Calculated minimum direct gaps of crystals of two elements

Below are calculated minimum direct gaps for 10 crystals of two elements. The values come from r2SCAN+D3(BJ) calculations run in GPAW. Geometries were taken from a prior relaxation with r2SCAN. The mean atomic mass follows directly from the composition and is not a calculated quantity.

| crystal | structure | mean atomic mass (u) | minimum direct gap (eV) |
|---|---|---|---|
| CO2 | I-42d | 14.67 | 8.91 |
| CaF2 | Pnma | 26.02 | 8.67 |
| AlN | rock salt | 20.49 | 6.60 |
| CaCl2 | Pnnm | 36.99 | 6.04 |
| CaCl2 | fluorite | 36.99 | 5.37 |
| GaN | rock salt | 41.87 | 3.26 |
| CsH | CsCl type | 66.96 | 3.16 |
| Na2Se | antifluorite | 41.65 | 2.66 |
| AlAs | wurtzite | 50.95 | 2.30 |
| CdTe | wurtzite | 120.00 | 1.19 |

Mean atomic mass and minimum direct gap mostly move in opposite directions in this set. Compare CaF2 and AlN: mean atomic mass 26.02 u and 20.49 u, minimum direct gap 8.67 eV and 6.60 eV. Despite the higher mean atomic mass, CaF2 has the larger minimum direct gap.